**A table of crystals that contain aluminium with their volume per atom and minimum direct gap**

The table below lists the volume per atom and minimum direct gap of 9 crystals that contain aluminium, as calculated with RPBE+D3 in VASP 6.6.1. Unlike the other columns, the mean atomic mass is not calculated but obtained from the formula of each crystal.

| crystal | volume per atom (Å³) | minimum direct gap (eV) | mean atomic mass (u) |
|---|---|---|---|
| Al2PCl (Pmn2_1) | 25.3 | 1.83 | 30 |
| GaAlP2 (R3m) | 20.6 | 1.92 | 40 |
| AlAs (wurtzite) | 23.2 | 1.83 | 51 |
| AlGaIn2S6 (P-6m2) | 21.3 | 0.34 | 52 |
| GaAlAs2 (R3m) | 23.3 | 0.88 | 62 |
| AlInAs2 (Pmn2_1) | 26.0 | 0.61 | 73 |
| AlSb (wurtzite) | 29.8 | 1.04 | 74 |
| GaAlSb2 (R3m) | 29.7 | 0.31 | 85 |
| InAlSb2 (P-4m2) | 32.6 | 0.47 | 96 |

The minimum direct gap and the mean atomic mass tend to move in opposite directions: where the minimum direct gap is larger, the mean atomic mass is mostly lower. One exception is AlSb. Its minimum direct gap of 1.04 eV exceeds the 0.34 eV of AlGaIn2S6, while its mean atomic mass, at 74 u, is higher than that of AlGaIn2S6, at 52 u. Of the crystals in the table, GaAlP2 has the largest minimum direct gap, at 1.92 eV, and GaAlSb2 the smallest, at 0.31 eV.